For 11 crystals of three elements, the maximum zone-centre phonon frequency without LO shift and volume per atom were calculated with MACE-MPA-0 using MACE, and the results are given below. The mean atomic mass followed from the formula and was not part of the calculated results.

```
crystal            mean atomic mass (u)  max. phonon at Γ, no LO shift (cm⁻¹)  volume per atom (Å³)
CoPd3Si8 (Pmmm)                   50.24                                332.99                  15.4
CuAu2Sn (Heusler)                144.05                                115.54                  18.2
CoRu5Mo2 (Amm2)                   94.52                                190.15                  14.0
Co2PdB (Pnma)                     58.77                                532.86                  10.6
Ag2PdSn (F-43m)                  110.22                                134.42                  18.3
MnZn5O6 (Cm)                      39.82                                504.56                  12.7
IrRuSi4 (R-3m)                    67.61                                329.29                  15.5
NaNiO2 (C2/m)                     28.42                                486.34                  10.3
Hf3NbO8 (P-4m2)                   63.03                                681.87                  11.2
NiPtRu2 (C2/m)                   113.98                                175.32                  13.7
TiNb3Ru8 (P-4m2)                  94.60                                288.38                  15.5
```

Of all entries, the maximum zone-centre phonon frequency without LO shift of Hf3NbO8 was highest (681.87 cm⁻¹), and that of CuAu2Sn was lowest (115.54 cm⁻¹). As a tendency, the mean atomic mass was lower for crystals with a higher maximum zone-centre phonon frequency without LO shift. Hf3NbO8 was an exception when compared with NaNiO2. Its maximum zone-centre phonon frequency without LO shift was higher, 681.87 cm⁻¹ against 486.34 cm⁻¹, and yet its mean atomic mass was higher, 63.03 u against 28.42 u. The 3 crystals that contain oxygen had a mean maximum zone-centre phonon frequency without LO shift of 557.59 cm⁻¹, the others one of 262.37 cm⁻¹.